Crystals of two elements: calculated band gaps

Calculations with FLEUR at the PBE level supply the band gaps of the 10 crystals of two elements assembled in the table. The mean atomic mass given in the table is not a calculated result but follows directly from the chemical formula.

| crystal | mean atomic mass (u) | band gap (eV) |
|---|---|---|
| LiH (rock salt) | 4 | 3.0 |
| BeO (wurtzite) | 13 | 7.4 |
| Si3As4 (P-43m) | 55 | 0.4 |
| BiF3 (Pnma) | 66 | 4.6 |
| NdS (rock salt) | 88 | 0.0 |
| Ca2Bi (I4/mmm) | 96 | 0.0 |
| HfTi (C2/m) | 113 | 0.0 |
| Cs3Sb (Fm-3m) | 130 | 0.6 |
| PtGe (P2_13) | 134 | 0.0 |
| AuPt4 (R-3m) | 195 | 0.0 |

On the whole, the band gap and the mean atomic mass move in opposite directions: where the band gap is larger, the mean atomic mass is usually lower. One departure from the trend concerns Cs3Sb and NdS. Although the band gap of Cs3Sb is larger, at 0.6 eV compared with 0.0 eV, its mean atomic mass is higher, 130 u against 88 u.